Overview of mean nearest-neighbour distance and density for crystals that contain niobium

For 11 crystals that contain niobium, the table lists mean nearest-neighbour distance and density. These are calculated values, obtained with BLYP in VASP. Unlike the other values, the mean atomic mass does not depend on the calculations, only on the formula.

```
crystal    structure  mean nearest-neighbour distance (Å)  density (g/cm³)  mean atomic mass (u)
NbAl          P4/mmm                                2.865              5.7                  59.9
NbO2          rutile                                2.049              5.6                  41.6
NbMo5         P4/mmm                                2.785              9.4                  95.4
Ta5NbC6          P-6                                2.183             11.5                  89.1
NbN          WC type                                2.276              7.7                  53.5
Ta3Nb2Ru3       R-3m                                2.787             12.1                 129.0
NbN        NiAs type                                2.259              7.8                  53.5
TaNbCN        P4/mmm                                2.254             10.8                  75.0
ZrNb3C4         Cmmm                                2.279              7.2                  52.2
TiNbAl2       P4/mmm                                2.870              4.7                  48.7
Ta5NbN6          P-6                                2.112             12.4                  90.1
```

In most cases a higher density goes with a higher mean atomic mass, although there are exceptions. Ta5NbC6 has a higher density than NbMo5 (11.5 g/cm³ against 9.4 g/cm³), but its mean atomic mass, 89.1 u, is lower than that of NbMo5, 95.4 u. The heavier atoms in NbMo5 are outweighed by the room they take up. The volume per atom is 16.812 Å³, against 12.854 Å³ for Ta5NbC6, which is why NbMo5 ends up the less dense. The 4 crystals that contain tantalum have a mean density of 11.7 g/cm³, compared with 6.9 g/cm³ for the rest. The density is highest for Ta5NbN6, at 12.4 g/cm³, and lowest for TiNbAl2, at 4.7 g/cm³.